### Table of calculated shear modulus and bulk modulus: crystals that contain sulfur

Listed below are the shear modulus and bulk modulus of 11 crystals that contain sulfur, as calculated with PET-OMAD-S in UPET. The mean atomic mass listed in the table is obtained from the formula alone, not from the calculations.

| crystal | shear modulus (GPa) | bulk modulus (GPa) | mean atomic mass (u) |
|---|---|---|---|
| Mg2ZnGe3S6 (P2/m) | 43.85 | 76 | 43.69 |
| CaMg3S4 (Pm-3m) | 48.87 | 75 | 30.15 |
| Ge6SeS5 (P-3m1) | 36.39 | 70 | 56.25 |
| MgZn2S3 (P3m1) | 25.90 | 68 | 41.87 |
| Zn4Te2SeS (P3m1) | 25.32 | 56 | 78.47 |
| Mg2Zn4Te3S3 (Cm) | 20.43 | 53 | 65.76 |
| MgHg3Se2S2 (Cm) | 14.00 | 52 | 106.02 |
| Cd3Hg3Te2SeS3 (P31m) | 13.41 | 49 | 114.11 |
| Mg4Te2SeS (Amm2) | 12.62 | 41 | 57.93 |
| GaInS2 (Pmn2_1) | 22.44 | 32 | 62.17 |
| Na3AsSe2S2 (P2_1) | 9.78 | 24 | 45.74 |

In most cases, the shear modulus is higher where the bulk modulus is higher. An exception to this tendency is provided by MgHg3Se2S2 and GaInS2: MgHg3Se2S2 has the higher bulk modulus of the two (52 GPa against 32 GPa), yet its shear modulus (14.00 GPa) is lower than that of GaInS2 (22.44 GPa).